Minimum direct gaps of crystals of three elements

Below are minimum direct gaps for 11 crystals of three elements. The values come from r2SCAN calculations run in GPAW. The crystal structures were relaxed beforehand with PBEsol. The mean atomic mass is not a calculated result. It follows from the formula.

```
crystal          structure  mean atomic mass (u)  minimum direct gap (eV)
Cs2SnCl6             Fm-3m                    66                      3.2
CuAsSe2              I-42d                    74                      0.5
GeSnO4                Cmmm                    43                      1.6
Al2GaN3              I-4m2                    28                      3.9
CdSe3C                R-3c                    72                      1.0
AlGa3Sb4              P3m1                    90                      0.5
AlIn2N3              P-3m1                    50                      1.7
KNbO3     cubic perovskite                    36                      2.7
Si3GeO8                R3m                    24                      5.5
AlGa7As8              P3m1                    70                      1.1
PbTiO3                 R3m                    61                      2.6
```

The table shows a tendency: a larger minimum direct gap goes mostly with a lower mean atomic mass. The tendency does not always hold. For Cs2SnCl6, the minimum direct gap is larger than for GeSnO4 (3.2 eV against 1.6 eV), and still its mean atomic mass is higher (66 u against 43 u). Averaged over the 4 crystals that contain oxygen, the minimum direct gap comes to 3.1 eV. Over the others it comes to 1.7 eV.